SIESTA was used to calculate mean nearest-neighbour distance, minimum optical phonon frequency and maximum zone-centre phonon frequency without LO shift at the PBEsol level for 6 crystals that contain zirconium, and the table reports the values obtained.

```
crystal	mean nearest-neighbour distance (Å)	min. optical phonon at Γ (cm⁻¹)	max. phonon at Γ, no LO shift (cm⁻¹)
ZrGa3 (Cu3Au type)	2.88	128	233.8
ZrAu2 (I4/mmm)	2.88	122	196.4
ZrSn3S8 (R-3m)	2.58	-26	325.5
BaZr2PbO6 (Pmm2)	2.19	46	718.9
ZrO2 (P4_2/nmc)	2.08	127	646.2
ZrSiC2 (P-4m2)	2.00	221	727.3
```

Mean nearest-neighbour distance and maximum zone-centre phonon frequency without LO shift tend to move in opposite directions in this table. The tendency does not hold for BaZr2PbO6 compared with ZrO2. Although the mean nearest-neighbour distance of BaZr2PbO6 is larger (2.19 Å against 2.08 Å), its maximum zone-centre phonon frequency without LO shift, 718.9 cm⁻¹, is higher than the 646.2 cm⁻¹ of ZrO2.

The table gives the computed phonon frequencies. Imaginary frequencies appear with a negative sign and show that the structure, in this form, is not stable.